Calculated electron affinity and surface energy of films with (100) faces

We have now completed PBEsol calculations in the unnamed code for 9 films with (100) faces, and the table below gives the resulting electron affinity and surface energy for each of them.

| crystal | crystal structure | film | electron affinity (eV) | surface energy (J/m²) |
|---|---|---|---|---|
| AlAgHg2S4(100) | I-42m | 11.5 Å | 5.025 | 0.396 |
| Ag3AsS4(100) | Pmn2_1 | 3.9 Å | 4.114 | 0.443 |
| AlGaAg2As2I2(100) | C2 | 15.3 Å | 4.307 | 0.459 |
| BaAgSeF(100) | P4/nmm | 4.3 Å | 2.975 | 0.574 |
| CaCu2O3(100) | Pmmn | 8.1 Å | 3.881 | 0.585 |
| SrTiO3(100) | I4/mcm | 8.2 Å | 3.733 | 1.133 |
| NbAlO4(100) | P2_1 | 14.6 Å | 4.947 | 1.259 |
| MgNb2S4(100) | Pnnm | 5.7 Å | 3.786 | 1.286 |
| TiO2(100) | Pbcn | 11.3 Å | 5.282 | 1.312 |

- Of all the entries, TiO2(100) shows the largest electron affinity, namely 5.282 eV, and BaAgSeF(100) the smallest, namely 2.975 eV.
- We see no clear relation between the electron affinity and the surface energy in this table.
- Although the electron affinity of AlAgHg2S4(100) (5.025 eV) is very close to that of NbAlO4(100) (4.947 eV), the two differ clearly in surface energy, with 0.396 J/m² against 1.259 J/m².
- Taking the mean electron affinity separately, we obtain 4.760 eV for the 3 crystals that contain aluminium and 3.962 eV for all others.